Calculated values of volume per atom and density of states near the Fermi level are reported here for 15 crystals of space group Pmn2_1. All calculations used r2SCAN as implemented in GPAW.

```
crystal   volume per atom (Å³)  DOS within 0.2 eV of the Fermi level (states/eV per atom)
VWN2                    11.305                                                      0.672
NbNF                    12.556                                                      0.286
NiIrSi2                 13.295                                                      0.155
TiNiSiGe                13.616                                                      0.284
NiPtSi2                 13.656                                                      0.268
TiVNiGe                 13.692                                                      0.914
TiPdSiGe                15.171                                                      0.305
Pd2SiGe                 15.495                                                      0.235
Pt2SiGe                 15.793                                                      0.223
PtIrGe2                 15.889                                                      0.138
InCuAg2                 16.912                                                      0.306
Pd2SiSn                 17.125                                                      0.228
Pt2SiSn                 17.331                                                      0.263
Pd2GeSn                 17.784                                                      0.234
Ag2SiSn                 20.032                                                      0.367
```

Ag2SiSn has the largest volume per atom, at 20.032 Å³. VWN2 has the smallest, at 11.305 Å³. No clear relation between volume per atom and density of states near the Fermi level is seen in this table. Mean volume per atom: 18.068 Å³ for the 4 crystals that contain tin, 14.307 Å³ for the remaining ones.